# Mean nearest-neighbour distance and density of crystals that contain zinc

This table holds calculated mean nearest-neighbour distance and density for 18 crystals that contain zinc. The method was MACE-MPA-0, and the program was MACE 0.3.16. The mean atomic mass column follows directly from each formula.

```
crystal,mean atomic mass (u),mean nearest-neighbour distance (Å),density (g/cm³)
ScZnAu6 (Cmmm),161.5,2.9129,15.097
ZrTaZnPt (P4mm),133.2,2.8033,12.644
ZnHgAsBr (R3m),105.2,2.5545,5.691
Zn3Ag3GeSn (Pm),88.9,2.7783,8.118
Mg2Zn2AgAu (P-6m2),80.7,2.7291,7.598
Hf2ZnHgO6 (R32),71.9,2.0555,9.398
Zn5Hg2SeS6 (R3m),71.4,2.3982,5.283
ZnCd5S6 (R3),68.3,2.4824,4.511
LiZnSb (P6_3mc),64.7,2.7495,5.201
Zn3SeS2 (P3m1),56.5,2.3773,4.393
Cu2ZnSnS4 (I-4),54.9,2.3422,4.474
Na2ZnFeAs2 (P-4m2),52.8,2.6993,4.540
Zn4S3O (P3m1),46.7,2.2142,4.264
Mg2Zn4SeS5 (P3m1),45.8,2.3960,3.485
Zn6SnO7 (Imm2),44.5,2.0311,5.568
Mg2ZnCdO4 (Pmm2),36.3,2.1458,5.556
Zn3CoF8 (C2/m),33.9,2.0617,4.578
Ca5ZnO6 (Amm2),30.1,2.2242,3.144
```

The mean nearest-neighbour distance is largest for ScZnAu6 and smallest for Zn6SnO7. Crystals with a higher mean atomic mass mostly have a larger mean nearest-neighbour distance as well. The tendency fails for Hf2ZnHgO6 and Mg2Zn4SeS5: mean atomic mass 71.9 u against 45.8 u, mean nearest-neighbour distance 2.0555 Å against 2.3960 Å. The crystal with the higher mean atomic mass, Hf2ZnHgO6, has the smaller mean nearest-neighbour distance.